Table of band gaps for 8 crystals that contain caesium. The calculations were done in FLEUR with LDA (VWN). All geometries had been relaxed with PBE before this step. Mean atomic mass comes straight from the formula, not from the calculations.

\begin{tabular}{lrr}
\hline
crystal & mean atomic mass (u) & band gap (eV) \\
\hline
Cs2CdHgF6 (Fm-3m) & 69.28 & 1.52 \\
Cs2InAgCl6 (Fm-3m) & 70.12 & 0.77 \\
Cs2CdHgCl6 (Fm-3m) & 79.15 & 0.21 \\
CsPbF3 (cubic perovskite) & 79.42 & 2.79 \\
Cs2InAgBr6 (Fm-3m) & 96.79 & 0.00 \\
Cs2Se (P6\_3/mmc) & 114.93 & 1.56 \\
Cs2InAgI6 (Fm-3m) & 124.99 & 0.00 \\
Cs2Te (P6\_3/mmc) & 131.14 & 1.38 \\
\hline
\end{tabular}

Band gap and mean atomic mass look unrelated in this set, at least as far as we can tell from the table. If we group the 3 crystals that contain indium on their own, their band gap averages 0.26 eV. The others average 1.49 eV.